Calculated density, minimum optical phonon frequency and Poisson's ratio of crystals that contain silicon

I calculated the density, minimum optical phonon frequency and Poisson's ratio of 12 crystals that contain silicon with MACE-MPA-0, using MACE 0.3.16, and the values are collected below.

```json
[
  {"crystal": "Si7Ge (P-43m)", "density (g/cm³)": 2.69, "min. optical phonon at Γ (cm⁻¹)": 130, "Poisson's ratio": 0.2610},
  {"crystal": "Si2Ge (I-4m2)", "density (g/cm³)": 3.35, "min. optical phonon at Γ (cm⁻¹)": 105, "Poisson's ratio": 0.2600},
  {"crystal": "Ti2NbSi6 (C222)", "density (g/cm³)": 4.62, "min. optical phonon at Γ (cm⁻¹)": 164, "Poisson's ratio": 0.2262},
  {"crystal": "Ti2MoSi4Ge2 (C222)", "density (g/cm³)": 5.72, "min. optical phonon at Γ (cm⁻¹)": 151, "Poisson's ratio": 0.2167},
  {"crystal": "SiGeSn2O8 (P2/m)", "density (g/cm³)": 6.04, "min. optical phonon at Γ (cm⁻¹)": 126, "Poisson's ratio": 0.2656},
  {"crystal": "Zr4CoNi3Si4 (Pm)", "density (g/cm³)": 6.55, "min. optical phonon at Γ (cm⁻¹)": 101, "Poisson's ratio": 0.2752},
  {"crystal": "CoNi3Si3Ge (Pm)", "density (g/cm³)": 6.60, "min. optical phonon at Γ (cm⁻¹)": 134, "Poisson's ratio": 0.3030},
  {"crystal": "Ni2SiGe (P2_1/c)", "density (g/cm³)": 7.02, "min. optical phonon at Γ (cm⁻¹)": 96, "Poisson's ratio": 0.3121},
  {"crystal": "ZrTa2Si6 (C222)", "density (g/cm³)": 7.64, "min. optical phonon at Γ (cm⁻¹)": 116, "Poisson's ratio": 0.2453},
  {"crystal": "Er2ZnSi (P4/mmm)", "density (g/cm³)": 8.32, "min. optical phonon at Γ (cm⁻¹)": 57, "Poisson's ratio": 0.4103},
  {"crystal": "TaWSi2 (P4/mmm)", "density (g/cm³)": 11.12, "min. optical phonon at Γ (cm⁻¹)": -157, "Poisson's ratio": 0.2779},
  {"crystal": "PtIr7SiGe7 (Cm)", "density (g/cm³)": 13.61, "min. optical phonon at Γ (cm⁻¹)": 37, "Poisson's ratio": 0.3204}
]
```

Broadly, the minimum optical phonon frequency falls as the density rises across the table, though not in every case. Compared with Si2Ge, CoNi3Si3Ge has a higher density (6.60 g/cm³ against 3.35 g/cm³) and still a minimum optical phonon frequency that is higher (134 cm⁻¹ against 105 cm⁻¹). The highest density I found is that of PtIr7SiGe7 (13.61 g/cm³). The lowest density is that of Si7Ge (2.69 g/cm³).

The phonon frequencies below include negative values where the frequency is imaginary. For those structures, this form is not stable. These calculations do not show whether all of these crystals can be made, and some of them exist only on paper.